## Change in volume per atom and distance to the site's neighbours of point defects in crystals that contain phosphorus

The change in volume per atom and distance to the site's neighbours given here for 9 point defects in crystals that contain phosphorus were obtained by calculation, with PET-MAD-S 1.6 as the method and UPET as the code.

| crystal | crystal structure | defect | change in volume (%) | mean distance to neighbours (Å) |
|---|---|---|---|---|
| GaP | zinc blende | Te-doped, cell of 32 atoms | 2.4 | 2.653 |
| GaBP2 | P-4m2 | 25% Cd | 2.4 | 2.397 |
| AlGaInAsP2 | Cm | Te-doped, cell of 36 atoms | 2.3 | 2.730 |
| AlGaAsP | Pmm2 | In-doped, cell of 32 atoms | 1.4 | 2.568 |
| Zn2Si2As3P | C2 | In-doped, cell of 48 atoms | 1.4 | 2.557 |
| TiWPC | P-6m2 | S-doped, cell of 32 atoms | 0.1 | 2.507 |
| GaIn2P3 | P3m1 | Mg-doped, cell of 24 atoms | -0.3 | 2.485 |
| Ga2PN | P3m1 | 5.56% Si | -0.5 | 1.780 |
| GaInP2 | R3m | Zn-doped, cell of 28 atoms | -2.0 | 2.344 |

Across the table, crystals with a larger distance to the site's neighbours mostly have a larger change in volume per atom as well, although the link is not strict. A counterexample appears with In-doped AlGaAsP and GaBP2 with 25% Cd: with 2.568 Å against 2.397 Å, In-doped AlGaAsP has the larger distance to the site's neighbours, and still its change in volume per atom is smaller, at 1.4 % compared with 2.4 %. For the 3 entries that contain arsenic, the change in volume per atom averages 1.7 %, compared with 0.3 % for all other entries.